Properties of crystals of space group Cmcm that contain oxygen: volume per atom and density

For 11 crystals of space group Cmcm that contain oxygen, the volume per atom and density were computed with PET-MAD-S 1.6 using UPET 0.3.1, and the results are given in the table. Calculations of this kind do not show whether all of these crystals can be made, and some of them exist only on paper.

| crystal | volume per atom (Å³) | density (g/cm³) |
|---|---|---|
| TaNbO5 | 18.75 | 4.477 |
| MgBi2O5 | 15.53 | 6.979 |
| NaIO2F2 | 15.49 | 3.929 |
| VInO4 | 13.60 | 4.676 |
| Na2CrO4 | 13.48 | 2.850 |
| BiPO4 | 13.43 | 6.263 |
| Sc2SnO5 | 13.38 | 4.477 |
| MgSeO4 | 12.10 | 3.826 |
| NaNbO3 | 11.78 | 4.619 |
| SrLi2Nb2O7 | 11.69 | 4.727 |
| SrCaTi2O6 | 11.54 | 4.598 |

For the crystals listed, the density varies without any clear dependence on the volume per atom. Mean atomic mass divided by volume per atom gives the density. When the mass is in u and the volume in Å³, a factor of 1.6605 converts this to g/cm³. The 3 crystals that contain sodium have a mean density of 3.799 g/cm³, compared with 5.003 g/cm³ for the rest.